## Computed mean nearest-neighbour distance, minimum direct gap, effective electron mass and density of crystals that contain silicon

For this part of the report, 7 crystals that contain silicon were calculated with r2SCAN+D4 in VASP, and their mean nearest-neighbour distance, minimum direct gap, effective electron mass and density are given in the table.

| crystal | structure | mean nearest-neighbour distance (Å) | minimum direct gap (eV) | electron mass (mₑ) | density (g/cm³) |
|---|---|---|---|---|---|
| ZnSiN2 | R3m | 1.77 | 1.2 | 0.3 | 4.9 |
| MgSiSb2 | Pna2_1 | 2.63 | 1.3 | 0.4 | 4.1 |
| MgSiAs2 | Pna2_1 | 2.40 | 2.0 | 0.4 | 3.6 |
| MgSiP2 | Pna2_1 | 2.30 | 2.3 | 0.5 | 2.3 |
| Si3N4 | I-43d | 1.74 | 4.9 | 0.6 | 3.5 |
| SiO2 | P6_222 | 1.61 | 6.5 | 0.5 | 2.4 |
| SiO2 | P3_221 | 1.61 | 6.9 | 0.5 | 2.7 |

Crystals with a larger minimum direct gap tended to have a larger effective electron mass as well. The trend was broken by SiO2 (P3_221) and Si3N4: although the minimum direct gap of SiO2 (P3_221) (6.9 eV) was larger than that of Si3N4 (4.9 eV), its effective electron mass (0.5 mₑ) was smaller than that of Si3N4 (0.6 mₑ).